### Band gap, ionisation energy and electron affinity of films that contain tin

The table lists band gap, ionisation energy and electron affinity for 13 films that contain tin. We compute every value with HSE06, running the unnamed code.

<table>
<tr><th>crystal</th><th>crystal structure</th><th>film</th><th>band gap (eV)</th><th>ionisation energy (eV)</th><th>electron affinity (eV)</th></tr>
<tr><td>SnO2(110)</td><td>Pbcn</td><td>7.3 Å</td><td>3.1</td><td>8.4</td><td>5.30</td></tr>
<tr><td>CdSnO3(11-20)</td><td>R3c</td><td>8.3 Å</td><td>2.2</td><td>7.4</td><td>5.23</td></tr>
<tr><td>Zn2GeSnAs4(100)</td><td>I-4</td><td>5.7 Å</td><td>0.5</td><td>5.2</td><td>4.69</td></tr>
<tr><td>Ag2SnTe2Se(010)</td><td>Cmc2_1</td><td>20.1 Å</td><td>0.9</td><td>5.4</td><td>4.51</td></tr>
<tr><td>Ag2SnSeS2(100)</td><td>Cmc2_1</td><td>18.3 Å</td><td>1.6</td><td>5.9</td><td>4.32</td></tr>
<tr><td>BeAg2SnS4(100)</td><td>I-4</td><td>14.1 Å</td><td>2.5</td><td>6.0</td><td>3.56</td></tr>
<tr><td>GeSn4Te5(100)</td><td>I4</td><td>9.8 Å</td><td>1.1</td><td>4.7</td><td>3.54</td></tr>
<tr><td>CaSnO3(11-20)</td><td>R-3</td><td>8.3 Å</td><td>3.8</td><td>7.3</td><td>3.49</td></tr>
<tr><td>Ca2SnO4(100)</td><td>Pbam</td><td>11.5 Å</td><td>3.1</td><td>6.6</td><td>3.48</td></tr>
<tr><td>SnPb3O6(11-20)</td><td>R-3</td><td>5.9 Å</td><td>2.6</td><td>5.9</td><td>3.31</td></tr>
<tr><td>MgSn2Pb2Se5(100)</td><td>Imm2</td><td>8.3 Å</td><td>1.5</td><td>4.7</td><td>3.23</td></tr>
<tr><td>Ba2Sn3O8(110)</td><td>C2/m</td><td>11.4 Å</td><td>3.6</td><td>5.9</td><td>2.29</td></tr>
<tr><td>Sr2SnO4(110)</td><td>Cmce</td><td>13.0 Å</td><td>4.0</td><td>6.2</td><td>2.25</td></tr>
</table>

When the band gap goes up, the ionisation energy mostly goes up with it. Ba2Sn3O8(110) breaks this: its band gap is 3.6 eV against 2.2 eV for CdSnO3(11-20), so it has the larger band gap, yet its ionisation energy of 5.9 eV is lower than the 7.4 eV of CdSnO3(11-20).